Calculated volume per atom, band gap and elastic constant C33 for crystals that contain lanthanum

This brief covers 17 crystals that contain lanthanum. The volume per atom, band gap and elastic constant C33 in the table come from my PBE calculations in the unnamed code. Unlike the other columns, the mean atomic mass follows from the formula alone.

| crystal | structure | volume per atom (Å³) | mean atomic mass (u) | band gap (eV) | C33 (GPa) |
|---|---|---|---|---|---|
| La2Ge | P6_3/mmc | 28.51 | 116.8 | 0.0 | 81.25 |
| LaB5C | P4mm | 9.80 | 29.3 | 0.0 | 531.70 |
| LaAgBiSb | P4/nmm | 27.92 | 144.4 | 0.0 | 67.58 |
| LaAg3Si2 | P6/mmm | 20.02 | 86.4 | 0.0 | 149.19 |
| LaSiGe | I-4m2 | 23.10 | 79.9 | 0.0 | 101.16 |
| LaLuRh6B4 | P6/mmm | 13.47 | 81.2 | 0.0 | 311.34 |
| KLaNb2O6 | P4/mmm | 13.34 | 46.0 | 0.0 | 378.38 |
| LaY4N5 | R-3m | 15.50 | 56.5 | 0.2 | 305.29 |
| LaZr2CuO6 | P4/mmm | 13.98 | 48.1 | 0.8 | 293.29 |
| LaHf2CuO6 | P4/mmm | 13.80 | 65.5 | 0.8 | 315.70 |
| LaTi2AuO6 | P4/mmm | 12.02 | 52.8 | 1.0 | 282.65 |
| LaTi2CuO6 | P4/mmm | 11.80 | 39.4 | 1.0 | 291.52 |
| LaTi2AgO6 | P4/mmm | 11.97 | 43.9 | 1.9 | 298.62 |
| LaScAlBiO6 | R3 | 13.58 | 51.6 | 2.7 | 165.68 |
| La2Si3N4O3 | P-42_1m | 13.19 | 38.8 | 2.9 | 234.54 |
| LaAl2GaO6 | R3 | 10.73 | 35.9 | 3.7 | 306.50 |
| Ba2LaSbO6 | R-3 | 16.51 | 63.1 | 3.8 | 163.67 |

Of all entries, LaB5C shows the highest elastic constant C33, 531.70 GPa. At the other end is LaAgBiSb, with 67.58 GPa. The volume per atom and the elastic constant C33 tend to move in opposite directions in this table. Compare LaHf2CuO6 with LaTi2CuO6: LaHf2CuO6 has the larger volume per atom (13.80 Å³ versus 11.80 Å³), but an elastic constant C33 (315.70 GPa) that is higher than that of LaTi2CuO6 (291.52 GPa). Averaged over the 3 crystals that contain silicon, the elastic constant C33 is 161.63 GPa, against 270.94 GPa for the rest. I note that KLaNb2O6 and LaScAlBiO6 are close in volume per atom, 13.34 Å³ versus 13.58 Å³, yet far apart in elastic constant C33, 378.38 GPa versus 165.68 GPa.